Computed minimum direct gaps of crystals of space group Imma

Calculated minimum direct gaps are given here for 8 crystals of space group Imma. The method is GLLB-SC, and the program is GPAW. The structures used here come from an earlier relaxation with r2SCAN. The mean atomic mass is not a calculated result. It follows from the formula.

| crystal | minimum direct gap (eV) | mean atomic mass (u) |
|---|---|---|
| YAlO3 | 7.8 | 32.78 |
| MgGa2O4 | 5.1 | 32.54 |
| ZnAlInO4 | 4.2 | 38.74 |
| Zn2SnO4 | 2.8 | 44.78 |
| Cd2SnO4 | 1.9 | 58.22 |
| Ca3SiSe | 1.5 | 45.46 |
| HfSnS4 | 1.3 | 70.91 |
| BaPbO3 | 0.4 | 78.51 |

A larger minimum direct gap mostly goes with a lower mean atomic mass. This is a tendency, not a strict rule. Compare YAlO3 with MgGa2O4. The minimum direct gap of YAlO3 is larger: 7.8 eV against 5.1 eV. The mean atomic mass of YAlO3 is higher: 32.78 u against 32.54 u. The minimum direct gap ranges from 0.4 eV for BaPbO3 to 7.8 eV for YAlO3.